**Crystals of space group P-4m2: effective electron mass and band gap**

The table lists the effective electron mass and band gap of 6 crystals of space group P-4m2, calculated with TASK in GPAW. Prior to these calculations, the structures were relaxed with r2SCAN.

| crystal | electron mass (mₑ) | band gap (eV) |
|---|---|---|
| Al2GaInSb4 | 0.14 | 1.2 |
| Be4Te3Se | 0.36 | 3.1 |
| GaAl3N4 | 0.36 | 4.5 |
| ScInN2 | 0.30 | 2.2 |
| GaBN2 | 0.43 | 4.2 |
| GaBAs2 | 0.24 | 1.1 |

The effective electron mass is mostly larger where the band gap is larger, though not in every case. The tendency does not hold for Al2GaInSb4 and GaBAs2. Although Al2GaInSb4 has the larger band gap, 1.2 eV compared with 1.1 eV, its effective electron mass of 0.14 mₑ is smaller than the 0.24 mₑ of GaBAs2.